Calculated density, formation energy, density of states near the Fermi level and volume per atom for a set of crystals that contain titanium

The following table presents the density, formation energy, density of states near the Fermi level and volume per atom of 10 crystals that contain titanium, as calculated with PBE using the unnamed code.

```
crystal            density (g/cm³)  formation energy (eV/atom)  DOS within 0.2 eV of the Fermi level (states/eV per atom)  volume per atom (Å³)
TiTaRu2 (P2/m)                11.3                      −0.172                                                        0.9                 15.83
TiZn2AuPd4 (R-3m)             10.8                      −0.472                                                        0.6                 15.45
TiTaN (P4/nmm)                10.5                      −0.760                                                        1.0                 12.75
Ti3WC4 (R-3m)                  7.6                      −0.702                                                        0.3                 10.23
HfTiSi4 (Amm2)                 6.1                      −0.557                                                        0.2                 15.39
TiCoSi (P-62m)                 5.8                      −0.791                                                        0.8                 12.97
Ti5Nb (Cm)                     5.2                       0.047                                                        1.3                 17.54
Ti2N (rutile)                  4.9                      −1.319                                                        0.5                 12.40
Ti2Si3Ge (C2)                  4.8                      −0.505                                                        0.4                 14.66
LiTiO2 (I4_1/amd)              4.1                      −2.635                                                        0.3                  8.79
```

Crystals with a larger volume per atom generally have a higher formation energy as well, although the relation is not strict. A counterexample is provided by TiCoSi and Ti3WC4. With a volume per atom of 12.97 Å³, TiCoSi exceeds the 10.23 Å³ of Ti3WC4 in this respect, yet its formation energy is lower: −0.791 eV/atom, as opposed to −0.702 eV/atom for Ti3WC4. Of all the entries, Ti5Nb shows the largest volume per atom (17.54 Å³), while LiTiO2 shows the smallest volume per atom (8.79 Å³).